Log entry: heat capacity at 300 K, elastic constant C12 and Fermi velocity of crystals of the Cu3Au type

For 13 crystals of the Cu3Au type I ran PBEsol calculations in Quantum ESPRESSO to get the heat capacity at 300 K, elastic constant C12 and Fermi velocity. The values are in the table.

| crystal | isobaric heat capacity at 300 K (J/(K·mol of atoms)) | C12 (GPa) | mean Fermi velocity (×10⁵ m/s) |
|---|---|---|---|
| ZrPt3 | 24.5 | 188.90 | 3.804 |
| YPd3 | 24.9 | 119.02 | 4.071 |
| ZrRh3 | 24.6 | 184.29 | 4.357 |
| HfZn3 | 24.9 | 101.24 | 4.950 |
| HfIr3 | 24.8 | 235.31 | 5.081 |
| LiPt3 | 23.5 | 169.92 | 5.123 |
| LaIn3 | 25.5 | 39.62 | 5.851 |
| YPb3 | 26.1 | 53.19 | 6.484 |
| YSn3 | 25.8 | 58.48 | 7.218 |
| CaTl3 | 26.3 | 33.22 | 8.987 |
| Ag3Sn | 25.8 | 92.81 | 11.371 |
| InAg3 | 25.8 | 96.52 | 12.224 |
| Al3Cu | 24.2 | 62.27 | 12.811 |

- Where the elastic constant C12 is higher, the heat capacity at 300 K is usually lower. The rule is not strict.
- YPd3 and Al3Cu do not fit the trend: elastic constant C12 119.02 GPa against 62.27 GPa, yet heat capacity at 300 K 24.9 J/(K·mol of atoms) against 24.2 J/(K·mol of atoms), so the heat capacity at 300 K of YPd3 is higher.
- HfIr3 has the highest elastic constant C12 in the table (235.31 GPa), and CaTl3 has the lowest elastic constant C12 (33.22 GPa).